**Crystals of space group C2: Debye temperature, longitudinal speed of sound and density**

Calculations with SevenNet-0, run in SevenNet 0.13.0, provide the Debye temperature, longitudinal speed of sound and density of the 15 crystals of space group C2 listed below.

| crystal | elastic Debye temperature (K) | longitudinal speed of sound (km/s) | density (g/cm³) |
|---|---|---|---|
| Li2Ga2SeS3 | 284.4 | 4.346 | 3.192 |
| ZrHf5C2 | 202.5 | 3.258 | 11.062 |
| Al6SbAs2P3 | 382.1 | 6.230 | 3.188 |
| Al3GaIn6P10 | 312.4 | 5.113 | 3.984 |
| AlGa3In6P10 | 296.6 | 4.842 | 4.274 |
| ZrTaSi2Ge2 | 334.4 | 5.139 | 7.974 |
| Al3BiO6 | 371.7 | 5.002 | 4.519 |
| YScTaNbO8 | 439.9 | 5.989 | 6.163 |
| CdSi2SnO7 | 490.6 | 6.704 | 4.861 |
| HfSi3Ge2N8 | 553.5 | 6.889 | 5.526 |
| In2Ag2Se3S | 160.8 | 3.331 | 5.277 |
| Ni2Pt2RhRu | 282.5 | 4.790 | 14.512 |
| Fe2TeSO8F2 | 381.1 | 4.668 | 3.832 |
| Si3Ge2SnN8 | 646.7 | 8.219 | 4.839 |
| Ge2Se3S | 156.3 | 2.554 | 4.038 |

The values of the Debye temperature and the density vary independently of each other in this table, as far as can be seen.